Band gap and effective hole mass for a set of crystals of three elements

Given: the band gap and effective hole mass of 11 crystals of three elements, as calculated with PBE+D3(BJ) in CP2K 2026.2. All crystal structures had first been relaxed with PBEsol. Unlike the other columns, the mean atomic mass comes from the formula, not from the calculations.

| crystal | structure | band gap (eV) | hole mass (mₑ) | mean atomic mass (u) |
|---|---|---|---|---|
| Cd2As2O7 | C2/m | 1.652 | 1.6 | 44.24 |
| Zn2TeSe | P2 | 0.484 | 0.1 | 84.33 |
| Si4SnC5 | I-4 | 1.820 | 0.5 | 29.11 |
| ZnCO3 | R-3c | 3.720 | 1.7 | 25.08 |
| In7AsP6 | R3m | 0.332 | 0.1 | 76.04 |
| Ca2ZnN2 | I4/mmm | 0.700 | 0.8 | 34.71 |
| Ga5As4P | R3m | 0.630 | 0.1 | 67.93 |
| Al5As2P3 | Cm | 1.485 | 0.3 | 37.77 |
| Mg6AsP3 | R-3m | 0.617 | 0.4 | 31.37 |
| Li2Sn2O5 | Ccc2 | 2.007 | 3.3 | 36.81 |
| SnSiO4 | P2 | 2.203 | 4.4 | 35.13 |

Crystals with a larger band gap mostly have a larger effective hole mass. Si4SnC5 and Cd2As2O7 go against it. Although the band gap of Si4SnC5 (1.820 eV) is larger than that of Cd2As2O7 (1.652 eV), its effective hole mass (0.5 mₑ) is smaller than the 1.6 mₑ of Cd2As2O7. Those that contain oxygen, 4 in all, average 2.8 mₑ in effective hole mass. The remaining crystals average 0.3 mₑ.